This entry gives the calculated formation energy and volume per atom for 7 crystals of space group Cm, obtained with PBEsol in VASP. The mean atomic mass does not come from the calculations. It follows from the formula.

```
crystal      mean atomic mass (u)  formation energy (eV/atom)  volume per atom (Å³)
Ir8Si7Ge                   112.94                     -0.6841                 14.23
Ga2In4Sb3P3                 88.08                     -0.1243                 27.67
Be5HgTe6                    84.27                     -0.2863                 23.85
TaMo3CN                     82.47                     -0.3574                 12.36
WMoSi3Ge                    72.78                     -0.4132                 13.72
Ga5InP6                     54.11                     -0.3485                 20.92
CoNi2RuSi8                  41.84                     -0.4917                 13.25
```

No crystal here exceeds Ga2In4Sb3P3 in volume per atom (27.67 Å³), and none falls below TaMo3CN (12.36 Å³). A larger volume per atom generally goes along with a higher formation energy in this table, although the trend is not strict. Ir8Si7Ge runs against this trend. Its volume per atom is larger than that of TaMo3CN (14.23 Å³ against 12.36 Å³), yet its formation energy is lower (-0.6841 eV/atom against -0.3574 eV/atom). Averaged over the 3 crystals that contain silicon, the volume per atom is 13.73 Å³. The remaining crystals average 21.20 Å³.